**Densities of crystals of space group Pm-3m**

For 10 crystals of space group Pm-3m, the densities were calculated with BLYP using VASP, and the results are collected in the table below. Unlike the other columns, the mean atomic mass was not calculated. It is fixed by the formula of each crystal.

<table>
<tr><th>crystal</th><th>mean atomic mass (u)</th><th>density (g/cm³)</th></tr>
<tr><td>Au</td><td>197.0</td><td>14.55</td></tr>
<tr><td>Pd</td><td>106.4</td><td>9.28</td></tr>
<tr><td>Pb</td><td>207.2</td><td>9.20</td></tr>
<tr><td>Tl</td><td>204.4</td><td>8.78</td></tr>
<tr><td>Mo</td><td>96.0</td><td>8.60</td></tr>
<tr><td>Fe</td><td>55.8</td><td>6.66</td></tr>
<tr><td>Cd</td><td>112.4</td><td>6.16</td></tr>
<tr><td>V</td><td>50.9</td><td>5.56</td></tr>
<tr><td>Mg</td><td>24.3</td><td>1.36</td></tr>
<tr><td>Rb</td><td>85.5</td><td>1.28</td></tr>
</table>

As the density becomes higher, the mean atomic mass mostly becomes higher too, with some exceptions. Au and Pb go against this tendency. The density is higher for Au (14.55 g/cm³) than for Pb (9.20 g/cm³), whereas the mean atomic mass of Au, 197.0 u, is lower than that of Pb, 207.2 u. Density is the mean atomic mass divided by the volume per atom. For Pb the mean atomic mass is higher than for Au, but the volume per atom is larger as well (37.4 Å³ against 22.5 Å³), and this is enough to make Pb the less dense of the two. At the top of the range for density is Au, with 14.55 g/cm³. At the bottom is Rb, with 1.28 g/cm³. The density hardly distinguishes Pd from Pb, with 9.28 g/cm³ against 9.20 g/cm³. The mean atomic mass, by contrast, is 106.4 u for Pd and 207.2 u for Pb.